### Crystals of space group I-4 that contain tellurium and their calculated band gaps

For 6 crystals of space group I-4 that contain tellurium we calculated the band gaps with PBE in CP2K, and the table collects the results. The geometry of each crystal comes from an earlier relaxation with PBEsol. Keep in mind that the mean atomic mass comes from the formula, not from the calculations.

| crystal | mean atomic mass (u) | band gap (eV) |
|---|---|---|
| In2CuTe4 | 114.8 | 0.0 |
| Ba2WTeO8 | 59.5 | 3.3 |
| ZnCdSiTe4 | 102.3 | 1.5 |
| MgZnCd2Te4 | 103.1 | 1.3 |
| GaInTe5 | 117.5 | 0.9 |
| Zn5Te4Se | 91.6 | 1.3 |

The band gap spans from 0.0 eV for In2CuTe4 up to 3.3 eV for Ba2WTeO8. In general, a larger band gap comes with a lower mean atomic mass in this table, with some exceptions. Not every pair fits. For ZnCdSiTe4 the band gap is 1.5 eV and for Zn5Te4Se it is 1.3 eV, so ZnCdSiTe4 is ahead there. Its mean atomic mass, however, is higher: 102.3 u for ZnCdSiTe4, 91.6 u for Zn5Te4Se.